The data set covers 13 crystals that contain nitrogen. For each of them the elastic constant C11, density, Young's modulus and elastic constant C12 were calculated in UPET with PET-MAD-S 1.6, and the results are listed in the table.

```
crystal            C11 (GPa)  density (g/cm³)  Young's modulus (GPa)  C12 (GPa)
Zr2SiN4 (I-42d)        270.4              5.0                 218.96      155.0
TiSiN2 (R-3m)          553.9              5.0                 502.92      173.8
Ti3CN2 (P-3m1)         465.8              5.2                 407.58      139.9
Al2Ga3InN6 (P31m)      342.8              5.5                 268.21      124.7
AlIn4Sb3N2 (R3m)        80.6              5.8                  56.59       43.4
ScAlIn4N6 (P3m1)       229.7              5.9                 153.71      108.8
CrN (WC type)          492.0              6.8                 397.46      142.3
Zr4CN3 (Pm-3m)         484.1              7.0                 361.66       71.7
Hf3Si3N8 (R3)          239.0              7.5                 206.24       84.5
ZrHfTiN3 (P3m1)        391.8              8.9                 348.24      112.5
Hf2SN2 (P6_3/mmc)      270.7              9.8                 165.61      168.7
TaNb2CN2 (P3m1)        504.5             10.1                 449.45      133.5
TaNbCN (P321)          459.6             10.5                 395.76      217.1
```

Averaged over the 3 crystals that contain hafnium, the density is 8.7 g/cm³. For the remaining crystals the mean is 6.7 g/cm³. There is no evident connection between the density and the elastic constant C11 of the crystals listed here.

Calculations of this kind do not show whether all of these crystals can actually be made, and some of them exist only on paper.